Calculated volume per atom and formation energy: crystals of four elements

Calculated volume per atom and formation energy of 16 crystals of four elements are given below. Method: PBE+D3(BJ). Program: CP2K 2026.2.

| crystal | volume per atom (Å³) | formation energy (eV/atom) |
|---|---|---|
| In4SbAsP2 (P-42m) | 28.817 | -0.124 |
| LiGeNO (Pca2_1) | 10.996 | -1.236 |
| AgAuICl (Pmm2) | 25.776 | -0.201 |
| AlGaIn2S6 (R3) | 19.805 | -0.832 |
| GeSnSe2S2 (C2) | 26.615 | -0.310 |
| MgZn3Cd3Se7 (R3m) | 25.677 | -0.661 |
| GaIn2Sb2As (P3m1) | 31.224 | -0.068 |
| ZnIn4CdO8 (F-43m) | 13.756 | -1.474 |
| CuAuICl (Pmm2) | 23.831 | -0.099 |
| InTlSbN (P3m1) | 23.874 | 0.243 |
| MgCdGe2As4 (P222_1) | 25.145 | -0.124 |
| Li2GePbSe4 (I-4) | 27.260 | -0.618 |
| MgZn3Se2S2 (Fmm2) | 21.982 | -0.896 |
| LiAlPbAs2 (Pmmm) | 25.213 | 0.020 |
| KNa2SbBr6 (P4/m) | 36.015 | -1.284 |
| Ga2In5As6N (R3m) | 25.278 | -0.092 |

For these crystals, formation energy and volume per atom are not related in any evident way. Of the crystals listed, KNa2SbBr6 has the largest volume per atom and LiGeNO the smallest. Mean volume per atom: 29.983 Å³ for the 4 crystals that contain antimony, 22.611 Å³ for the rest.